For 14 crystals of space group Pm-3m that contain carbon I computed the lattice parameter a and Poisson's ratio with PBE in VASP. The table gives the results.

\begin{tabular}{lrr}
\hline
crystal & a (Å) & Poisson's ratio \\
\hline
Sc3GaC & 4.48 & 0.169 \\
Sc3TlC & 4.56 & 0.172 \\
Sc3InC & 4.56 & 0.173 \\
Sc3AlC & 4.51 & 0.175 \\
Sc3SnC & 4.53 & 0.184 \\
Ti3TaC4 & 4.38 & 0.212 \\
ScRu3C & 4.08 & 0.253 \\
Sc3CdC & 4.57 & 0.279 \\
ZnCo3C & 3.73 & 0.281 \\
AlCo3C & 3.72 & 0.288 \\
Nb4CN3 & 4.43 & 0.288 \\
LiNi3C & 3.76 & 0.358 \\
ZnNi3C & 3.77 & 0.360 \\
Ni3PbC & 3.96 & 0.387 \\
\hline
\end{tabular}

At the top of the range in Poisson's ratio is Ni3PbC with 0.387, at the bottom Sc3GaC with 0.169. As a tendency, the crystals whose Poisson's ratio is higher have a smaller lattice parameter a.

An exception to this tendency: Sc3CdC has a Poisson's ratio of 0.279, above the 0.169 of Sc3GaC, but its lattice parameter a (4.57 Å) is larger than that of Sc3GaC (4.48 Å). For the 3 crystals that contain nickel, the Poisson's ratio averages 0.368, while the others average 0.225.